# Crystals that contain manganese: density and mean nearest-neighbour distance

The following table collects calculated density and mean nearest-neighbour distance for 13 crystals that contain manganese. We obtain them with SevenNet-0 in SevenNet 0.13.0. The calculations do not produce the mean atomic mass. It follows from the formula.

| crystal | mean atomic mass (u) | density (g/cm³) | mean nearest-neighbour distance (Å) |
|---|---|---|---|
| Na2MnZnBi2 (P-4m2) | 97.4 | 6.1 | 3.022 |
| CaMnSe2 (I4_1/amd) | 63.2 | 4.5 | 2.810 |
| MnCdTe2 (Cm) | 105.6 | 5.1 | 2.772 |
| MnGaPt2 (Heusler) | 128.7 | 14.2 | 2.697 |
| Sr2Mn2ZnAs3 (I4mm) | 71.9 | 5.5 | 2.689 |
| Mn2Co4PbSb (P4/mmm) | 84.3 | 10.1 | 2.600 |
| Mn3Ga (P6_3/mmc) | 58.6 | 8.1 | 2.494 |
| MnFe2Ge (Heusler) | 59.8 | 8.6 | 2.470 |
| Mn3Si (Pm-3n) | 48.2 | 7.3 | 2.292 |
| Mn3AlC (Pm-3m) | 40.8 | 6.1 | 2.062 |
| ZrMnF6 (Fm-3m) | 32.5 | 3.0 | 2.053 |
| MnPtO2 (R-3m) | 70.5 | 9.7 | 2.021 |
| NaMnAsO4 (Pnma) | 31.0 | 3.8 | 1.878 |

In most cases, a crystal with a larger mean nearest-neighbour distance also shows a higher mean atomic mass. CaMnSe2 runs against this tendency: its mean nearest-neighbour distance is larger than that of Mn2Co4PbSb (2.810 Å against 2.600 Å), yet its mean atomic mass is lower (63.2 u against 84.3 u). Although the mean nearest-neighbour distance of CaMnSe2 (2.810 Å) almost equals that of MnCdTe2 (2.772 Å), their mean atomic masses differ clearly: 63.2 u against 105.6 u.

Calculations of this kind do not show whether all of these crystals can be made, and some of them exist only on paper.